# Point defects in crystals that contain hafnium, with computed maximum atomic spin moment, maximum shift of a host atom and gap between filled and empty levels

Calculations with r2SCAN in VASP 6.6.1 were carried out for 6 point defects in crystals that contain hafnium, and the resulting maximum atomic spin moment, maximum shift of a host atom and gap between filled and empty levels are tabulated below.

| crystal | crystal structure | defect | max. spin moment of an atom (μB) | max. shift of a host atom (Å) | gap between filled and empty levels (eV) |
|---|---|---|---|---|---|
| Hf2NiPtGe2 | P-4m2 | Pt-on-Hf antisite, cell of 24 atoms | 0.00 | 0.103 | 0.000 |
| HfTiO4 | Pc | H interstitial, cell of 25 atoms | 0.49 | 0.266 | 0.522 |
| HfVO4 | Pmn2_1 | Hf-on-V antisite, cell of 24 atoms | 1.03 | 0.176 | 0.662 |
| ZrHfGe2O8 | I-4 | Ge vacancy (site 1 of 2), cell of 23 atoms | 0.69 | 0.138 | 1.194 |
| Hf3Si3N8 | C2 | N vacancy (site 4 of 4), cell of 27 atoms | 0.36 | 0.306 | 0.509 |
| ZrHf2GeO8 | I-42m | F interstitial, cell of 25 atoms | 0.21 | 0.342 | 0.019 |

The largest maximum shift of a host atom in the table is found for the F interstitial in ZrHf2GeO8, at 0.342 Å, and the smallest maximum shift of a host atom for the Pt-on-Hf antisite in Hf2NiPtGe2, at 0.103 Å. The maximum shift of a host atom and the gap between filled and empty levels appear to vary independently of each other in this set.